## Computed density of states near the Fermi level and distance to the site's neighbours of silicon-doped crystals

Collected below are the density of states near the Fermi level and distance to the site's neighbours of 9 silicon-doped crystals, obtained from PBEsol calculations carried out with VASP 6.6.1.

\begin{tabular}{lrrrr}
\hline
crystal & crystal structure & defect & DOS within 0.4 eV of the Fermi level (states/eV per atom) & mean distance to neighbours (Å) \\
\hline
Al7Cu & C2/m & Si-doped, cell of 24 atoms & 0.4 & 2.7783 \\
Hf2Ti2CN3 & P4/mmm & Si-doped, cell of 32 atoms & 0.4 & 2.3676 \\
BaRh2As2 & I4/mmm & Si-doped, cell of 25 atoms & 0.6 & 2.3498 \\
TiTaAl12Mo2 & I4/mmm & Si-doped, cell of 32 atoms & 0.4 & 2.7280 \\
ScAgGe & P-62m & Si-doped, cell of 27 atoms & 0.2 & 2.7439 \\
TaCr3CN3 & P3m1 & Si-doped, cell of 32 atoms & 0.5 & 2.3086 \\
AlSb & – & Si-doped, sheet, cell of 36 atoms & 0.5 & 2.6340 \\
Hf2Ge & I4/mcm & Si-doped, cell of 24 atoms & 0.4 & 2.7437 \\
MgAl2Cu & Cmcm & Si-doped, cell of 32 atoms & 0.3 & 2.8183 \\
\hline
\end{tabular}

Within this set, Si-doped MgAl2Cu shows the largest distance to the site's neighbours and Si-doped TaCr3CN3 the smallest. The table shows a general tendency for the density of states near the Fermi level to decrease with increasing distance to the site's neighbours, even if individual crystals depart from it. The tendency is not without exceptions. Thus Si-doped Al7Cu has a larger distance to the site's neighbours than Si-doped ScAgGe (2.7783 Å against 2.7439 Å), yet its density of states near the Fermi level is higher: 0.4 states/eV per atom compared with 0.2 states/eV per atom. The crystals Si-doped TiTaAl12Mo2 and Si-doped ScAgGe have nearly the same distance to the site's neighbours (2.7280 Å and 2.7439 Å), yet they differ clearly in density of states near the Fermi level, with 0.4 states/eV per atom and 0.2 states/eV per atom.